# Density and volume per atom of crystals that contain manganese, calculated values

For this sheet I ran MACE-MPA-0 calculations in MACE on 13 crystals that contain manganese. The table gives the resulting density and volume per atom.

| crystal | density (g/cm³) | volume per atom (Å³) |
|---|---|---|
| TiMnS4 (P2_1/c) | 3.9 | 16.254 |
| Ba2MnNiO6 (P4/mmm) | 6.1 | 13.084 |
| Y2MnSe4 (spinel) | 4.6 | 28.299 |
| MnFe2CoPt8 (Pmm2) | 16.8 | 14.719 |
| MnCuAs (P4/nmm) | 7.3 | 14.676 |
| MnNi2Sb (Pm-3m) | 8.4 | 14.564 |
| KMnP (P4/nmm) | 2.7 | 25.742 |
| MnAl2Co (P4/mmm) | 5.7 | 12.188 |
| NbMnAlCo (F-43m) | 7.3 | 13.291 |
| Mn2Ni3Pt3 (Pmmm) | 13.4 | 13.462 |
| Mn6Zn2BN (P4/mmm) | 7.0 | 11.526 |
| TiMn2 (P6_3/mmc) | 6.9 | 12.676 |
| LiMnF3 (Pccn) | 3.2 | 12.361 |

The volume per atom is largest for Y2MnSe4, with 28.299 Å³, and smallest for Mn6Zn2BN, with 11.526 Å³. The density and the volume per atom do not appear to be related in any clear way here. The relation I rely on is that density equals mean atomic mass over volume per atom. In u and Å³ this ratio times 1.6605 is the density in g/cm³.